Crystals of space group P3m1 that contain sulfur compared by mean nearest-neighbour distance, elastic constant C13, minimum optical phonon frequency and maximum zone-centre phonon frequency without LO shift

The table lists the mean nearest-neighbour distance, elastic constant C13, minimum optical phonon frequency and maximum zone-centre phonon frequency without LO shift of 16 crystals of space group P3m1 that contain sulfur, calculated with MACE-MPA-0 in MACE.

<table>
<tr><th>crystal</th><th>mean nearest-neighbour distance (Å)</th><th>C13 (GPa)</th><th>min. optical phonon at Γ (cm⁻¹)</th><th>max. phonon at Γ, no LO shift (cm⁻¹)</th></tr>
<tr><td>InAgSO</td><td>2.35</td><td>57</td><td>15.7</td><td>323.9</td></tr>
<tr><td>HgPbS2</td><td>2.68</td><td>23</td><td>16.1</td><td>227.9</td></tr>
<tr><td>Hg3TeSeS</td><td>2.70</td><td>25</td><td>21.3</td><td>220.7</td></tr>
<tr><td>Zn2SnS3</td><td>2.41</td><td>24</td><td>22.0</td><td>312.2</td></tr>
<tr><td>Be2Cd2TeS3</td><td>2.30</td><td>48</td><td>23.9</td><td>582.4</td></tr>
<tr><td>ZnPbSeS</td><td>2.54</td><td>13</td><td>26.4</td><td>224.4</td></tr>
<tr><td>Mg2Cd2TeS3</td><td>2.55</td><td>32</td><td>28.2</td><td>341.8</td></tr>
<tr><td>MgCd2SeS2</td><td>2.55</td><td>32</td><td>29.4</td><td>325.6</td></tr>
<tr><td>Cd3TeSeS</td><td>2.67</td><td>26</td><td>29.9</td><td>242.8</td></tr>
<tr><td>Zn5CdSe3S3</td><td>2.43</td><td>34</td><td>30.7</td><td>308.2</td></tr>
<tr><td>Zn2HgSeS2</td><td>2.43</td><td>38</td><td>32.8</td><td>296.4</td></tr>
<tr><td>Zn3TeSeS</td><td>2.46</td><td>30</td><td>39.8</td><td>281.6</td></tr>
<tr><td>ZnCu3S4</td><td>2.29</td><td>48</td><td>48.6</td><td>307.7</td></tr>
<tr><td>CdZnS2</td><td>2.42</td><td>37</td><td>54.1</td><td>303.8</td></tr>
<tr><td>BaZrS3</td><td>2.69</td><td>46</td><td>58.7</td><td>369.8</td></tr>
<tr><td>CaTiSO2</td><td>2.14</td><td>78</td><td>141.3</td><td>574.0</td></tr>
</table>

Crystals with a higher elastic constant C13 mostly have a higher maximum zone-centre phonon frequency without LO shift as well. Compare ZnCu3S4 and Mg2Cd2TeS3: the elastic constant C13 is 48 GPa against 32 GPa, so higher for ZnCu3S4, but the maximum zone-centre phonon frequency without LO shift of ZnCu3S4, 307.7 cm⁻¹, is lower than the 341.8 cm⁻¹ of Mg2Cd2TeS3. Zn2HgSeS2 is another exception: its elastic constant C13 is higher than that of Zn2SnS3 (38 GPa against 24 GPa), yet its maximum zone-centre phonon frequency without LO shift of 296.4 cm⁻¹ is lower than the 312.2 cm⁻¹ of Zn2SnS3. The 7 crystals that contain selenium average 28 GPa in elastic constant C13, the others 44 GPa. Down one group (Zn3TeSeS 30 GPa, Cd3TeSeS 26 GPa, Hg3TeSeS 25 GPa), the elastic constant C13 decreases at every step. Such calculations cannot tell whether each of these crystals can be made. Some exist only on paper.